**Crystals that contain molybdenum: Fermi velocity, mean nearest-neighbour distance and density of states near the Fermi level**

This table collects 11 crystals that contain molybdenum together with their Fermi velocity, mean nearest-neighbour distance and density of states near the Fermi level. The values come from calculations with PBEsol+SOC, run in VASP. The mean atomic mass in the table is not a result of the calculations. It follows directly from the chemical formula.

```
crystal	mean Fermi velocity (×10⁵ m/s)	mean atomic mass (u)	mean nearest-neighbour distance (Å)	DOS within 0.2 eV of the Fermi level (states/eV per atom)
TaMo3 (Fm-3m)	6.684	117.2	2.74	0.501
Mo2SbAs (P-6m2)	4.713	97.1	2.58	0.561
NbMo3 (Fm-3m)	6.820	95.2	2.74	0.529
VMo3 (Fm-3m)	6.262	84.7	2.67	0.532
TiMo3 (Fm-3m)	5.725	83.9	2.70	0.770
Mo2AsP (P-6m2)	5.666	74.4	2.46	0.431
VMo (CsCl type)	6.876	73.4	2.63	0.653
Mo2AsN (P-6m2)	4.545	70.2	2.28	0.543
Mo2BAs (P-6m2)	4.300	69.4	2.34	0.382
ZrMoN2 (P-3m1)	3.538	53.8	2.21	0.305
TiMoN2 (P-3m1)	3.626	43.0	2.13	0.270
```

As a general tendency, the mean nearest-neighbour distance is larger where the Fermi velocity is higher. VMo and TaMo3 go against this. With 6.876 ×10⁵ m/s, VMo has the higher Fermi velocity (for TaMo3 it is 6.684 ×10⁵ m/s), but the mean nearest-neighbour distance of VMo, 2.63 Å, is smaller than that of TaMo3, 2.74 Å.